Using VASP, I obtained the minimum direct gap and electron affinity of 9 films with (110) faces at the HSE03 level. These calculated values are listed in the table. I took the crystal structures from earlier relaxations performed with PBEsol.

| crystal | crystal structure | film | minimum direct gap (eV) | electron affinity (eV) |
|---|---|---|---|---|
| AlCuSe2(110) | I-42d | 3.9 Å | 3.3 | 3.13 |
| MgZnO2(110) | P4/mmm | 6.4 Å | 4.0 | 2.80 |
| ZrHfO4(110) | I4_1/a | 3.6 Å | 5.1 | 1.98 |
| CoSbO4(110) | Imma | 6.3 Å | 2.8 | 4.61 |
| GaAs(110) | zinc blende | 6.0 Å | 1.3 | 4.68 |
| CaS(110) | rock salt | 10.0 Å | 2.8 | 2.00 |
| LiH(110) | rock salt | 12.6 Å | 3.7 | 1.10 |
| ZnSiAs2(110) | I-42d | 4.0 Å | 1.6 | 4.18 |
| SnSe(110) | rock salt | 8.4 Å | 1.0 | 3.74 |

As a rule, though not without exception, a crystal with a larger electron affinity has a smaller minimum direct gap here. This does not hold for CoSbO4(110) and SnSe(110). Although CoSbO4(110) has the larger electron affinity (4.61 eV against 3.74 eV), its minimum direct gap (2.8 eV) is larger than that of SnSe(110) (1.0 eV). Averaged over the 3 crystals that contain oxygen, the minimum direct gap is 4.0 eV. For the other crystals the mean is 2.3 eV.